The table lists the densities of states near the Fermi level of 10 crystals that contain platinum, calculated with r2SCAN in VASP 6.6.1. The crystal structures used here had previously been relaxed with PBE. Unlike the other columns, the mean atomic mass is determined by the formula alone and was not calculated.

\begin{tabular}{lrr}
\hline
crystal & mean atomic mass (u) & DOS within 0.2 eV of the Fermi level (states/eV per atom) \\
\hline
CoPtRuSi6 (P3m1) & 58.18 & 0.34 \\
Ti2PtWSi4 (Pm) & 73.37 & 0.39 \\
NiAgPt2Si4 (Pm) & 83.63 & 0.35 \\
FeCoNiPt (Pmmm) & 92.14 & 0.50 \\
V2NiPt3Si2 (Pm) & 100.25 & 0.53 \\
PdPtSiGe (Pm) & 100.55 & 0.25 \\
NiPt (P4/mmm) & 126.89 & 1.03 \\
Pt2Ru3 (P-3m1) & 138.67 & 1.32 \\
BaPtSb (P-6m2) & 151.39 & 0.59 \\
InPt5As (P4/mmm) & 166.45 & 0.16 \\
\hline
\end{tabular}

With 1.32 states/eV per atom, Pt2Ru3 has the highest density of states near the Fermi level of all entries, whereas the density of states near the Fermi level of InPt5As, 0.16 states/eV per atom, is the lowest. A comparison of the mean atomic mass and density of states near the Fermi level columns reveals no consistent trend. The 5 crystals that contain silicon have a mean density of states near the Fermi level of 0.37 states/eV per atom, compared with 0.72 states/eV per atom for the others.